### Point defects in crystals that contain copper: change in volume per atom and density of states near the Fermi level

Below are 12 point defects in crystals that contain copper with their change in volume per atom and density of states near the Fermi level. Each value was calculated in VASP 6.6.1 with PBEsol.

<table>
<tr><th>crystal</th><th>crystal structure</th><th>defect</th><th>change in volume (%)</th><th>DOS within 0.4 eV of the Fermi level (states/eV per atom)</th></tr>
<tr><td>Hf2ZnCuSi4</td><td>P-4m2</td><td>Cd-doped, cell of 32 atoms</td><td>1.420</td><td>0.2</td></tr>
<tr><td>Al5Cu3Ag2</td><td>Cm</td><td>16.7% Pt</td><td>-0.717</td><td>0.2</td></tr>
<tr><td>ZrCuSiAs</td><td>P4/nmm</td><td>25% Ga</td><td>0.536</td><td>0.2</td></tr>
<tr><td>Al5Cu</td><td>Cmmm</td><td>Co-doped, cell of 36 atoms</td><td>-0.894</td><td>0.4</td></tr>
<tr><td>MgCuSi</td><td>P-62m</td><td>Ge-doped, cell of 27 atoms</td><td>0.724</td><td>0.4</td></tr>
<tr><td>Al3CoNiCu</td><td>Amm2</td><td>Ge-doped, cell of 24 atoms</td><td>2.747</td><td>0.4</td></tr>
<tr><td>CuSe2</td><td>Pnnm</td><td>In-doped, cell of 24 atoms</td><td>3.796</td><td>0.4</td></tr>
<tr><td>TlCu2Se2</td><td>I4/mmm</td><td>25% S</td><td>-2.171</td><td>0.5</td></tr>
<tr><td>Zr2CuSb3</td><td>P-4m2</td><td>Ge-doped, cell of 24 atoms</td><td>-1.222</td><td>0.6</td></tr>
<tr><td>LaCu5</td><td>P6/mmm</td><td>10% Au</td><td>3.317</td><td>0.6</td></tr>
<tr><td>Al4NiCuW2</td><td>P4/mmm</td><td>25% Nb</td><td>1.280</td><td>0.7</td></tr>
<tr><td>Zr2Cu</td><td>I4/mmm</td><td>Zn-doped, cell of 27 atoms</td><td>0.569</td><td>0.7</td></tr>
</table>

Among these crystals, the change in volume per atom of In-doped CuSe2 is largest, at 3.796 %. The change in volume per atom of TlCu2Se2 with 25% S is smallest, at -2.171 %. In this table, the density of states near the Fermi level says little about the change in volume per atom.